### Calculated elastic constant C13, lattice parameter a, elastic constant C11 and elastic constant C33 of crystals of space group P3m1 that contain nitrogen

Calculated values of elastic constant C13, lattice parameter a, elastic constant C11 and elastic constant C33 are reported here for 13 crystals of space group P3m1 that contain nitrogen. All calculations used MACE-MPA-0 as implemented in MACE.

```
crystal      C13 (GPa)   a (Å)  C11 (GPa)  C33 (GPa)
TiTa2NbN4       165.86  2.9985      621.4      474.3
NbMoN           220.62  3.0311      364.2      401.1
AlGa2BN4         91.57  3.0427      234.2      457.5
HfTiCN          100.00  3.1119      452.8      490.9
HfNbCrN3        193.13  3.1343      427.1      362.9
Al5InSbN5        71.46  3.1919      234.2      105.4
TiAlN2          141.60  3.1988      309.2      195.5
YAl2InN4         99.98  3.3920      212.7      216.3
GaBSbN           43.08  3.4941       84.0      162.9
MgGePN           58.27  3.5931      170.7      190.7
MgGeAsN          36.67  3.6846      157.2      138.5
Al2In2Sb2PN      39.71  4.1424       86.2      111.0
AlIn2Sb2N        40.35  4.1964       65.5      101.3
```

Crystals with a larger lattice parameter a tend to have a lower elastic constant C11. HfTiCN and NbMoN do not follow this tendency. HfTiCN has the larger lattice parameter a (3.1119 Å against 3.0311 Å), but its elastic constant C11 is higher (452.8 GPa against 364.2 GPa). AlIn2Sb2N has the largest lattice parameter a, at 4.1964 Å. TiTa2NbN4 has the smallest, at 2.9985 Å. Limitation: calculations like these say nothing about whether every crystal listed can be made. Several exist only on paper.